This entry records the band gap on the k-point mesh and net spin moment per atom of 10 crystals that contain manganese. The values came from r2SCAN calculations run in VASP. The crystal structures had been relaxed with PBE+U before these calculations. A gap below 0.1 eV counts as zero. Mean atomic mass was not a result of the runs. It was worked out from each formula.

```
crystal     structure  gap on the k-point mesh (eV)  net moment per atom (μB)  mean atomic mass (u)
ScMnGe2O7        Cmme                          2.10                     0.000                  32.5
Li2Mn2SnO6       Cmce                          1.91                     0.000                  30.8
RbMnHgF6         Imma                          1.15                     0.000                  50.6
SrMnCuF7           C2                          1.04                     0.300                  33.9
K3Mn2FeF9    P6_3/mmc                          1.00                     0.000                  30.3
SrCa2Mn2O6     I4/mmm                          0.87                     0.000                  34.0
CsMnGeO4       Pna2_1                          0.80                     0.572                  46.4
K3Mn2O4          Fddd                          0.00                     1.000                  32.4
LuMn6FeO12       C2/m                          0.00                     1.365                  37.6
CaLuMn2O6      Pmc2_1                          0.00                     0.700                  42.1
```

A larger band gap on the k-point mesh tended to go with a smaller net spin moment per atom in this table. Against this tendency, the net spin moment per atom of SrMnCuF7 (0.300 μB) was larger than that of SrCa2Mn2O6 (0.000 μB), even though SrMnCuF7 had the larger band gap on the k-point mesh (1.04 eV against 0.87 eV).

The calculations left open whether each of these crystals can be made. Some were only ever described on paper.